# Sheets that contain tin and their calculated mean nearest-neighbour distance and band gap

The table lists the mean nearest-neighbour distance and band gap of 11 sheets that contain tin, calculated with PBEsol in the unnamed code.

\begin{tabular}{lrr}
\hline
crystal & mean nearest-neighbour distance (Å) & band gap (eV) \\
\hline
SnBi2Te4 & 3.08 & 0.71 \\
ZrSnSe2S2 & 2.60 & 0.00 \\
ZrPtSnSe6 & 2.56 & 0.69 \\
PtSnTeSe2S & 2.51 & 0.92 \\
Si2Sn2TeSe5S2 & 2.46 & 0.00 \\
VSnS4 & 2.40 & 0.00 \\
SiSnP2 & 2.37 & 1.14 \\
Si3GeSn2P6 & 2.33 & 1.35 \\
Si3Ge2SnP6 & 2.31 & 1.48 \\
MgCd3Sn4O8 & 2.11 & 1.81 \\
Mg3CdSn4O8 & 2.05 & 1.95 \\
\hline
\end{tabular}

Across the table, mean nearest-neighbour distance and band gap tend to run in opposite directions: crystals with a larger mean nearest-neighbour distance mostly have a smaller band gap. SnBi2Te4 and Si2Sn2TeSe5S2 depart from this tendency. SnBi2Te4 has the larger mean nearest-neighbour distance (3.08 Å against 2.46 Å), yet its band gap (0.71 eV) is larger than that of Si2Sn2TeSe5S2 (0.00 eV). VSnS4 and SiSnP2 have nearly the same mean nearest-neighbour distance (2.40 Å and 2.37 Å), but their band gap differs clearly: 0.00 eV against 1.14 eV.